This table summarizes mean nearest-neighbour distance and surface energy of 13 films with (001) faces, as computed at the PET-OMat-S level with UPET.

| crystal | crystal structure | film | mean nearest-neighbour distance (Å) | surface energy (J/m²) |
|---|---|---|---|---|
| Nb2VCN2(001) | I4/mmm | 6.7 Å | 2.11 | 0.34 |
| In(001) | I4/mmm | 9.1 Å | 3.34 | 0.37 |
| Al6Co(001) | Immm | 9.8 Å | 2.64 | 0.81 |
| MgSiO3(001) | C2/c | 9.9 Å | 1.70 | 1.07 |
| AlNi(001) | Pmmn | 20.4 Å | 2.44 | 1.20 |
| CoGe(001) | P2_13 | 9.1 Å | 2.37 | 1.26 |
| TaNO(001) | P2_1/c | 5.1 Å | 1.93 | 1.48 |
| Fe2N(001) | Pbcn | 9.5 Å | 1.86 | 1.71 |
| CoRh(001) | P2/m | 6.3 Å | 2.54 | 1.89 |
| RuSi(001) | P2_13 | 4.7 Å | 2.40 | 2.03 |
| Fe2Ni(001) | Cmcm | 8.5 Å | 2.44 | 2.41 |
| Ni(001) | fcc | 10.5 Å | 2.45 | 2.44 |
| ReMo2(001) | Fmmm | 19.9 Å | 2.68 | 2.81 |

Across these crystals, mean nearest-neighbour distance does not follow surface energy in any evident way. Mean nearest-neighbour distances range from 1.70 Å for MgSiO3(001) to 3.34 Å for In(001).